Computed formation energy and density for a set of crystals of space group R-3m

The table lists the formation energy and density of 12 crystals of space group R-3m, calculated with PBEsol in the unnamed code.

| crystal | formation energy (eV/atom) | density (g/cm³) |
|---|---|---|
| K4MoPbCl12 | −1.40 | 3.0 |
| Ca3Zn2O5 | −2.33 | 4.7 |
| NbNiSi4 | −0.34 | 5.0 |
| Cs2Sn2O3 | −1.46 | 5.1 |
| Y3Sc4N7 | −1.92 | 5.2 |
| Zn6As3P | 0.05 | 5.6 |
| ScGaN2 | −1.08 | 5.8 |
| CdHgC2N4 | 0.28 | 6.1 |
| HgCN2 | 0.48 | 7.2 |
| Ag4Te3 | 0.02 | 8.2 |
| Ta2W3 | −0.12 | 18.6 |
| Re2W3 | 0.08 | 20.1 |

The highest density here belongs to Re2W3 (20.1 g/cm³), and the lowest to K4MoPbCl12 (3.0 g/cm³). Where the density is higher, the formation energy is usually higher too, although the relation is not strict. The tendency does not hold for Ta2W3 and CdHgC2N4. Although Ta2W3 has a higher density (18.6 g/cm³, against 6.1 g/cm³ for CdHgC2N4), its formation energy of −0.12 eV/atom is lower than the 0.28 eV/atom of CdHgC2N4.